## Computed density of states near the Fermi level, distance to the site's neighbours and change in volume per atom in point defects in crystals that contain carbon

The table below lists the density of states near the Fermi level, distance to the site's neighbours and change in volume per atom of 8 point defects in crystals that contain carbon, which I calculated with PBEsol in VASP.

| crystal | crystal structure | defect | DOS within 0.4 eV of the Fermi level (states/eV per atom) | mean distance to neighbours (Å) | change in volume (%) |
|---|---|---|---|---|---|
| Ta2Si3C5 | I-4m2 | 10% N | 0.4 | 1.9690 | -1.16 |
| Ti2NbCN2 | Imm2 | 10% P | 0.4 | 2.3372 | 3.82 |
| Ti2GaC | P6_3/mmc | Pb-doped, cell of 32 atoms | 0.4 | 2.9719 | 1.61 |
| NbC | rock salt | 12.5% N | 0.3 | 2.2857 | -0.32 |
| Hf2CN | R-3m | 12.5% Sn | 0.3 | 2.3134 | 1.33 |
| Zr2CN | R-3m | Hf-doped, cell of 28 atoms | 0.2 | 2.2844 | -0.29 |
| Si7Ge4SnC4 | P3m1 | 14.3% Ga | 0.1 | 2.0857 | 1.80 |
| Si5GeC4 | Cm | 8.33% N | 0.1 | 1.9258 | -0.73 |

Of the crystals in the table, Pb-doped Ti2GaC has the largest distance to the site's neighbours (2.9719 Å) and Si5GeC4 with 8.33% N the smallest (1.9258 Å). If I compare two crystals from the table, the one with the larger change in volume per atom more often than not has the larger distance to the site's neighbours. Not every pair fits. For Si7Ge4SnC4 with 14.3% Ga and NbC with 12.5% N the change in volume per atom is 1.80 % and -0.32 %, the distance to the site's neighbours 2.0857 Å and 2.2857 Å, so Si7Ge4SnC4 with 14.3% Ga has the smaller distance to the site's neighbours in spite of its larger change in volume per atom. Splitting the table into the 3 crystals that contain silicon and the rest, I find mean values of distance to the site's neighbours of 1.9935 Å and 2.4385 Å.